Using GPAW 26.7.0 with revPBE, the electron affinity and ionisation energy were calculated for 13 films with (11-20) faces, and the table below presents them side by side. It should be kept in mind that the geometries come from a prior relaxation with PBEsol.

| crystal | crystal structure | film | electron affinity (eV) | ionisation energy (eV) |
|---|---|---|---|---|
| VInC2(11-20) | R3m | 8.5 Å | 3.7 | 3.923 |
| Al2GaP3(11-20) | P3m1 | 3.9 Å | 3.5 | 5.700 |
| ZnHgS2(11-20) | P3m1 | 7.9 Å | 4.1 | 5.824 |
| Pb2SeS(11-20) | R-3m | 10.6 Å | 4.1 | 4.214 |
| InBAsP(11-20) | P3m1 | 5.6 Å | 4.6 | 4.731 |
| LiMoO2(11-20) | R-3m | 5.5 Å | 3.0 | 3.099 |
| In2AsP(11-20) | P3m1 | 8.4 Å | 3.6 | 5.071 |
| In3SbP2(11-20) | P3m1 | 8.6 Å | 3.6 | 4.736 |
| Ga2SbAs(11-20) | R3m | 4.2 Å | 3.4 | 4.770 |
| MgZnO2(11-20) | P3m1 | 9.8 Å | 3.5 | 5.623 |
| AlGaSbP(11-20) | R3m | 6.2 Å | 4.9 | 4.932 |
| MgZnHgS3(11-20) | P3m1 | 7.9 Å | 4.0 | 5.997 |
| CsRbSnF6(11-20) | P3m1 | 12.4 Å | 2.7 | 7.707 |

CsRbSnF6(11-20) stands out with an ionisation energy of 7.707 eV, the highest in the table, while the ionisation energy of LiMoO2(11-20), at 3.099 eV, is the lowest. In this table, the ionisation energy and the electron affinity show no clear relation to each other.